# Numerical results for crystals that contain silicon: bulk modulus and minimum direct gap

Calculations with PW91 in SIESTA gave the bulk modulus and minimum direct gap of 9 crystals that contain silicon, which the table reports.

| crystal | structure | bulk modulus (GPa) | minimum direct gap (eV) |
|---|---|---|---|
| SiSn | P3m1 | 56 | 0.3 |
| CrSi2 | P6_422 | 185 | 0.5 |
| OsSi | P2_13 | 203 | 0.6 |
| Si3Ge5 | P-43m | 72 | 0.6 |
| HfNiSi | half-Heusler | 159 | 1.2 |
| Si2PbC3 | P3m1 | 148 | 1.2 |
| MgSiAs2 | I-42d | 59 | 1.3 |
| MgSiP2 | I-42d | 70 | 1.4 |
| MgSiN2 | I-42d | 168 | 3.7 |

OsSi shows the highest bulk modulus in the table, 203 GPa. The lowest bulk modulus, 56 GPa, belongs to SiSn. The minimum direct gap and the bulk modulus appear unrelated in these data. In the series MgSiN2 168 GPa, MgSiP2 70 GPa, MgSiAs2 59 GPa, one element moves down a group of the periodic table, and the bulk modulus falls at every step.